**Minimum optical phonon frequency and Young's modulus of crystals that contain carbon**

Below are 13 crystals that contain carbon with their minimum optical phonon frequency and Young's modulus, all computed with SevenNet-0 using SevenNet.

| crystal | structure | min. optical phonon at Γ (cm⁻¹) | Young's modulus (GPa) |
|---|---|---|---|
| Hf2MoCN2 | P-3m1 | 86 | 201.6 |
| TaWCN | P3m1 | 38 | 247.5 |
| HfTiC2 | R3m | 105 | 88.7 |
| HfAlC2 | R-3m | 196 | 283.2 |
| Si4GeSnC4 | P3m1 | 62 | 160.2 |
| CrInCN | P4/mmm | -272 | 176.2 |
| TiTaSiC | R3m | 171 | 188.1 |
| Nb2CO | P-6m2 | 95 | 198.1 |
| Zr3CN2 | P-3m1 | 111 | 295.5 |
| NbCrC2 | R-3m | 90 | 241.6 |
| TaNbC | R3m | 139 | 182.3 |
| NbMoSiC | P-6m2 | 76 | 155.9 |
| Ta2WCN2 | P3m1 | 65 | 288.1 |

HfAlC2 has the highest minimum optical phonon frequency in the table (196 cm⁻¹), and CrInCN has the lowest minimum optical phonon frequency (-272 cm⁻¹). Here the minimum optical phonon frequency gives no clear indication of the Young's modulus. If the table is split, the 5 crystals that contain nitrogen come to a mean minimum optical phonon frequency of 6 cm⁻¹, the rest to 117 cm⁻¹.

The phonon table gives imaginary frequencies with a minus sign. Their presence means that the structure is not stable in this form.